For 7 crystals that contain indium, the formation energy and elastic constant C44 were calculated with revPBE in SIESTA and are given in the table.

```
crystal	formation energy (eV/atom)	C44 (GPa)
InBN2 (P-4m2)	0.040	105
ScInN2 (R-3m)	-0.818	77
YIn2N3 (P-3m1)	-0.417	69
ScInN2 (P-4m2)	-0.806	61
ScInO3 (cubic perovskite)	-1.757	26
GaInCdSe4 (I-4)	-0.642	20
GaInSb2 (P3m1)	-0.146	18
```

The highest elastic constant C44 in the table belongs to InBN2 (105 GPa), the lowest to GaInSb2 (18 GPa). No clear link between elastic constant C44 and formation energy appears here. Averaged over the 4 crystals that contain nitrogen, the elastic constant C44 is 78 GPa. For the remaining crystals it is 21 GPa.